This table contains the minimum direct gap and ionisation energy of 11 films that contain aluminium. All values were obtained from calculations with MS2 in VASP 6.6.1. The calculations were performed on crystal structures that had first been relaxed with PBE.

```json
[
  {"crystal": "ScAlO3(001)", "crystal structure": "Pnma", "film": "9.9 Å", "minimum direct gap (eV)": 3.852, "ionisation energy (eV)": 6.5},
  {"crystal": "Al5As4P(11-20)", "crystal structure": "R3m", "film": "4.0 Å", "minimum direct gap (eV)": 2.434, "ionisation energy (eV)": 6.0},
  {"crystal": "AlBiO3(11-20)", "crystal structure": "R3c", "film": "10.8 Å", "minimum direct gap (eV)": 2.489, "ionisation energy (eV)": 5.8},
  {"crystal": "AlN(10-10)", "crystal structure": "wurtzite", "film": "8.1 Å", "minimum direct gap (eV)": 2.817, "ionisation energy (eV)": 5.7},
  {"crystal": "Al2GaAs3(010)", "crystal structure": "–", "film": "12 Å, As at the surface", "minimum direct gap (eV)": 1.917, "ionisation energy (eV)": 5.4},
  {"crystal": "AlGa2As3(11-20)", "crystal structure": "P3m1", "film": "8.1 Å", "minimum direct gap (eV)": 1.636, "ionisation energy (eV)": 5.3},
  {"crystal": "AlGaIn2As4(010)", "crystal structure": "Cm", "film": "8.4 Å", "minimum direct gap (eV)": 1.360, "ionisation energy (eV)": 5.2},
  {"crystal": "AlSb(110)", "crystal structure": "zinc blende", "film": "6.6 Å", "minimum direct gap (eV)": 0.599, "ionisation energy (eV)": 5.1},
  {"crystal": "Al2GaSbAs2(010)", "crystal structure": "–", "film": "12 Å, Sb at the surface", "minimum direct gap (eV)": 1.238, "ionisation energy (eV)": 4.8},
  {"crystal": "Sc2AlN3(10-10)", "crystal structure": "P-3m1", "film": "13.4 Å", "minimum direct gap (eV)": 1.094, "ionisation energy (eV)": 4.0},
  {"crystal": "Al2B5N7(110)", "crystal structure": "–", "film": "9 Å, Al at the surface", "minimum direct gap (eV)": 0.428, "ionisation energy (eV)": 2.9}
]
```

The largest minimum direct gap in the table belongs to ScAlO3(001), at 3.852 eV, while the smallest is that of Al2B5N7(110), at 0.428 eV. As a general tendency, rather than a rule, the crystals with a higher ionisation energy are also those with a larger minimum direct gap. Al5As4P(11-20) departs from this tendency: its ionisation energy is higher than that of AlN(10-10) (6.0 eV against 5.7 eV), yet its minimum direct gap is smaller (2.434 eV against 2.817 eV).